Table of product of resistivity and mean free path and bulk modulus for crystals of space group P-3m1 that contain ruthenium

The table lists product of resistivity and mean free path and bulk modulus for 12 crystals of space group P-3m1 that contain ruthenium, calculated with PBEsol in VASP.

| crystal | resistivity × mean free path (×10⁻¹⁶ Ω m²) | bulk modulus (GPa) |
|---|---|---|
| Zr2AlRu3 | 16.3 | 206.6 |
| ZrAl2Ru3 | 11.4 | 210.2 |
| HfAl2Ru3 | 11.3 | 217.2 |
| Hf2AlRu3 | 15.9 | 217.8 |
| Al2CuRu3 | 7.6 | 227.3 |
| Ru3Si2 | 6.1 | 235.6 |
| NbAl2Ru3 | 15.5 | 239.3 |
| Al2Ru3Si | 8.4 | 243.0 |
| AlRu3Si2 | 12.4 | 262.9 |
| NiRu2 | 4.3 | 290.5 |
| RhRu | 5.0 | 318.7 |
| IrRu | 5.2 | 371.2 |

Zr2AlRu3 has the largest product of resistivity and mean free path in the table, 16.3 ×10⁻¹⁶ Ω m², and NiRu2 the smallest, 4.3 ×10⁻¹⁶ Ω m². Crystals with a larger product of resistivity and mean free path mostly have a lower bulk modulus. The trend breaks for AlRu3Si2 and Al2CuRu3. Although the product of resistivity and mean free path of AlRu3Si2 is larger, at 12.4 ×10⁻¹⁶ Ω m² against 7.6 ×10⁻¹⁶ Ω m², its bulk modulus of 262.9 GPa is higher than the 227.3 GPa of Al2CuRu3. The same holds for NbAl2Ru3 and HfAl2Ru3. With 15.5 ×10⁻¹⁶ Ω m², NbAl2Ru3 has a larger product of resistivity and mean free path than HfAl2Ru3 at 11.3 ×10⁻¹⁶ Ω m², but its bulk modulus of 239.3 GPa is higher than the value of 217.2 GPa found for HfAl2Ru3.